**Electron affinity, band gap and ionisation energy of films that contain indium**

Listed here are 10 films that contain indium with their electron affinity, band gap and ionisation energy, calculated with LDA in CP2K. Before these calculations, the structures were relaxed with PBE.

```
crystal	crystal structure	film	electron affinity (eV)	band gap (eV)	ionisation energy (eV)
Y2Sc2InN5(110)	I4/mmm	4.8 Å	2.792	0.96	3.753
AlGaInBSb4(010)	Cm	10.7 Å	4.276	0.61	4.886
Al3Ga2InSb6(100)	C2	20.0 Å	4.287	0.54	4.823
In2SeS(100)	Pmn2_1	4.1 Å	4.696	1.02	5.720
In3AsP2(11-20)	P3m1	6.4 Å	4.700	0.58	5.283
AlGaInN3(11-20)	P3m1	8.2 Å	4.752	0.77	5.524
GaInAsP(100)	Pmn2_1	6.2 Å	4.759	0.56	5.322
AlGaIn2N4(11-20)	P3m1	5.1 Å	4.992	0.53	5.519
In2PN(110)	–	8 Å, N at the surface	5.010	0.18	5.194
GaInO3(001)	C2/m	17.9 Å	6.520	0.35	6.873
```

The band gap is largest for In2SeS(100) and smallest for In2PN(110). There is a tendency for the electron affinity to decrease as the band gap increases. AlGaInN3(11-20) and Al3Ga2InSb6(100) go against this tendency. The band gap of AlGaInN3(11-20) is larger (0.77 eV against 0.54 eV), yet its electron affinity is larger (4.752 eV against 4.287 eV). In2SeS(100) and AlGaInBSb4(010) likewise depart from the trend. Of the two, In2SeS(100) has the larger band gap (1.02 eV and 0.61 eV). The electron affinity of In2SeS(100) (4.696 eV) is nonetheless larger than that of AlGaInBSb4(010) (4.276 eV). For the 3 crystals that contain phosphorus, the mean band gap is 0.44 eV, against 0.68 eV for the rest.